# Density of states near the Fermi level and defect formation energy across carbon interstitials

Below are 11 carbon interstitials. For each one, the table shows the density of states near the Fermi level and defect formation energy that come out of our PBEsol calculations in GPAW.

```
crystal,crystal structure,defect,DOS within 0.4 eV of the Fermi level (states/eV per atom),defect formation energy (eV)
LaB6,Pm-3m,"C interstitial, cell of 29 atoms",0.121,4.32
InN,rock salt,"C interstitial, cell of 33 atoms",0.129,3.91
TaC,rock salt,"C interstitial, cell of 33 atoms",0.294,5.45
NiSi,P2_13,"C interstitial, cell of 33 atoms",0.334,3.45
TaMoN2,P-3m1,"C interstitial, cell of 37 atoms",0.367,6.17
MoN,P6_3/mmc,"C interstitial, cell of 33 atoms",0.374,3.64
PdSbSe,P2_13,"C interstitial, cell of 25 atoms",0.431,4.20
TaNbN,P3m1,"C interstitial, cell of 28 atoms",0.451,0.00
Li,bcc,"C interstitial, cell of 55 atoms",0.466,1.87
WN,wurtzite,"C interstitial, cell of 37 atoms",0.534,1.35
ScSn3,P6_3/mmc,"C interstitial, cell of 25 atoms",0.551,1.74
```

If we scan the defect formation energy column, the C interstitial in TaMoN2 comes out on top and the C interstitial in TaNbN ends up at the bottom. When the density of states near the Fermi level goes up, the defect formation energy mostly goes down. The C interstitial in TaMoN2 breaks this: its density of states near the Fermi level is 0.367 states/eV per atom against 0.129 states/eV per atom for the C interstitial in InN, so it has the higher density of states near the Fermi level, yet its defect formation energy of 6.17 eV is higher than the 3.91 eV of the C interstitial in InN.